For 12 iron-doped crystals that contain cobalt I computed maximum atomic spin moment and change in volume per atom at the r2SCAN level in the unnamed code. The table gives the values.

| crystal | crystal structure | defect | max. spin moment of an atom (μB) | change in volume (%) |
|---|---|---|---|---|
| Co5Ni4 | I4/mmm | Fe-doped, cell of 27 atoms | 3.00 | 0.413 |
| HfCo2Sn | Heusler | Fe-doped, cell of 32 atoms | 1.28 | -0.160 |
| Sc5Co4Ni | P4/mmm | Fe-doped, cell of 40 atoms | 2.15 | 0.398 |
| Co | fcc | Fe-doped, cell of 27 atoms | 2.94 | 0.351 |
| TiCo | CsCl type | Fe-doped, cell of 32 atoms | 1.44 | -0.009 |
| MnAlCo2 | Heusler | Fe-doped, cell of 32 atoms | 2.96 | -0.037 |
| CoCu2SnS4 | I-42m | Fe-doped, cell of 32 atoms | 3.20 | 0.407 |
| MnCo2Sn | Heusler | Fe-doped, cell of 32 atoms | 3.51 | 1.217 |
| CoNiB | Ima2 | Fe-doped, cell of 24 atoms | 2.71 | 0.651 |
| Mn2CoNi9 | P4/mmm | Fe-doped, cell of 48 atoms | 3.67 | -0.164 |
| Li4Co3OF8 | Cm | Fe-doped, cell of 48 atoms | 3.53 | 0.176 |
| Al4CoNi3 | P4/mmm | Fe-doped, cell of 64 atoms | 1.21 | 0.042 |

No clear connection between the maximum atomic spin moment and the change in volume per atom shows up in these results. The largest value of change in volume per atom in this set, 1.217 %, is that of Fe-doped MnCo2Sn. The smallest, -0.164 %, is that of Fe-doped Mn2CoNi9.